Films that contain gallium: electron affinity and surface energy

Below are the electron affinity and surface energy of 19 films that contain gallium. We calculated them with r2SCAN, using the unnamed plane-wave code.

```
crystal,crystal structure,film,electron affinity (eV),surface energy (J/m²)
AlGa2SbAs2(11-20),P3m1,4.1 Å,3.6,0.52
Al4GaAsP4(11-20),R3m,3.9 Å,3.6,0.76
GaAlN2(11-20),R3m,6.3 Å,3.5,2.24
GaAg2BS4(100),I-4,8.2 Å,4.0,0.65
Ga2SbAs(11-20),P3m1,10.6 Å,3.9,0.47
Al4GaSb5(100),Imm2,6.5 Å,4.8,0.66
AlGaAsN(11-20),P3m1,9.0 Å,4.6,0.08
GaBi(110),zinc blende,9.0 Å,3.9,0.40
GaInS3(11-20),R3c,12.7 Å,5.1,0.12
AlGaIn2P4(010),Cm,6.1 Å,4.7,0.87
Al2Ga3InSb6(10-10),P31m,13.1 Å,3.9,0.51
GaInSb2(11-20),R3m,6.7 Å,4.5,0.49
GaN(110),zinc blende,8.0 Å,4.0,2.03
GaCuO2(100),Pna2_1,10.7 Å,4.6,0.92
Ga2In3As3P2(11-20),R3m,6.2 Å,4.6,0.66
Ga4CdBi4S(010),R3m,8.9 Å,3.8,0.35
InGaZnO4(11-20),R3m,6.7 Å,4.4,1.21
Ga2BiSb(11-20),R3m,6.7 Å,4.4,0.49
Al2Ga2AsP3(010),Cm,7.9 Å,4.1,0.91
```

The surface energy says little about the electron affinity here. The two do not follow each other in any clear way. For the 3 crystals that contain nitrogen, the surface energy averages 1.45 J/m². For all the others it averages 0.62 J/m². The highest surface energy belongs to GaAlN2(11-20), with 2.24 J/m². The lowest surface energy belongs to AlGaAsN(11-20), with 0.08 J/m².